## Computed density of states near the Fermi level, change in volume per atom and substitution energy across point defects in crystals that contain nitrogen

The table lists the density of states near the Fermi level, change in volume per atom and substitution energy of 8 point defects in crystals that contain nitrogen. All values were calculated with PBEsol in the unnamed code.

```
crystal   crystal structure                      defect  DOS within 0.4 eV of the Fermi level (states/eV per atom)  change in volume (%)  substitution energy (eV)
NbN                 WC type  Pd-doped, cell of 36 atoms                                                      0.200                 0.196                       4.0
TiCrN2                 R-3m   W-doped, cell of 28 atoms                                                      0.428                 0.311                       3.7
MoN                  P6_3mc  Zn-doped, cell of 48 atoms                                                      0.416                -0.060                       2.0
Zr2NbC2N              P-3m1   W-doped, cell of 24 atoms                                                      0.276                -0.812                       1.3
Ta2NbN3                  P3  Bi-doped, cell of 36 atoms                                                      0.137                 1.748                       5.2
TiN               rock salt  Cr-doped, cell of 32 atoms                                                      0.424                -0.556                       3.0
In2AsN                  R3m  Hg-doped, cell of 28 atoms                                                      0.182                -0.132                       1.1
TiTaCN                  R3m   V-doped, cell of 52 atoms                                                      0.330                -0.294                       1.4
```

In most cases, where the substitution energy is higher, the change in volume per atom is larger. The trend fails for Cr-doped TiN against Hg-doped In2AsN. Substitution energy: 3.0 eV and 1.1 eV. Change in volume per atom: -0.556 % and -0.132 %. The change in volume per atom of Cr-doped TiN is smaller despite the higher substitution energy. Top of the range in change in volume per atom: Bi-doped Ta2NbN3, 1.748 %. Bottom: W-doped Zr2NbC2N, -0.812 %. Each defect is neutral. Its energy counts atoms as exchanged with the pure elements.